For 10 crystals of space group R-3m that contain silicon, the table gives the formation energy, mean nearest-neighbour distance and density obtained from PBEsol calculations in VASP. From the formula alone follows the mean atomic mass, which is therefore not a calculated quantity.

\begin{tabular}{lrrrr}
\hline
crystal & mean atomic mass (u) & formation energy (eV/atom) & mean nearest-neighbour distance (Å) & density (g/cm³) \\
\hline
Mg4SiGe & 33 & -0.22 & 2.74 & 2.578 \\
MgAl3Si8 & 27 & 0.14 & 2.50 & 2.585 \\
NiIr3Si8 & 72 & -0.54 & 2.41 & 8.077 \\
VCoSi4 & 37 & -0.36 & 2.31 & 4.504 \\
Zr4WSi5 & 69 & -0.51 & 2.62 & 6.255 \\
TiNiSi4 & 36 & -0.43 & 2.35 & 4.193 \\
NiIrSi4 & 61 & -0.51 & 2.37 & 7.096 \\
HfNiSi4 & 58 & -0.43 & 2.37 & 6.347 \\
TiRuSi4 & 44 & -0.39 & 2.47 & 4.729 \\
ZrNiSi4 & 44 & -0.49 & 2.37 & 4.705 \\
\hline
\end{tabular}

The formation energy and the mean atomic mass tend to move in opposite directions: crystals with a higher formation energy mostly show a lower mean atomic mass. With a formation energy of −0.43 eV/atom, HfNiSi4 exceeds ZrNiSi4 (−0.49 eV/atom) in this respect, yet the mean atomic mass of HfNiSi4, 58 u, is higher than that of ZrNiSi4, 44 u. For TiNiSi4 −0.43 eV/atom, ZrNiSi4 −0.49 eV/atom, HfNiSi4 −0.43 eV/atom, which differ only in one element taken further down its group, the formation energy shows no steady trend. Among these crystals, MgAl3Si8 has the highest formation energy, at 0.14 eV/atom, while NiIr3Si8 has the lowest, at −0.54 eV/atom. Of the entries, 5 contain nickel, and their mean formation energy is −0.48 eV/atom, compared with −0.27 eV/atom for the remaining crystals.